Values of gap between filled and empty levels and maximum atomic spin moment for point defects in crystals that contain caesium

For each of 12 point defects in crystals that contain caesium, the table gives the gap between filled and empty levels and maximum atomic spin moment as calculated with PBEsol in Quantum ESPRESSO 7.5.

| crystal | crystal structure | defect | gap between filled and empty levels (eV) | max. spin moment of an atom (μB) |
|---|---|---|---|---|
| CsKF2 | P4/mmm | F vacancy (next to 4 Cs and 2 K), cell of 31 atoms | 0.0 | 0.02 |
| CsRbSnI6 | F-43m | Rb vacancy, cell of 35 atoms | 0.0 | 0.03 |
| CsBe2BO3F2 | R32 | F vacancy, cell of 35 atoms | 0.6 | 0.05 |
| CsBr | CsCl type | Li interstitial, cell of 33 atoms | 0.0 | 0.08 |
| CsCuC2 | P4_2/mmc | P-doped, cell of 32 atoms | 0.0 | 0.19 |
| CsI3 | Pnma | Te-doped, cell of 32 atoms | 0.2 | 0.20 |
| Cs2ZrI6 | Fm-3m | 25% Ba | 0.0 | 0.32 |
| CsCl | CsCl type | F interstitial, cell of 33 atoms | 0.7 | 0.37 |
| Cs2PtC2 | P-3m1 | Rh-doped, cell of 30 atoms | 0.0 | 0.40 |
| Cs2LiInCl6 | Fm-3m | 16.7% O | 0.0 | 0.66 |
| CsCdF3 | cubic perovskite | 16.7% O | 0.0 | 0.77 |
| CsRbSn2Pb2O7 | P3 | Sn vacancy (site 1 of 2), cell of 25 atoms | 0.0 | 0.95 |

Within this set, the gap between filled and empty levels gives no useful indication of the maximum atomic spin moment.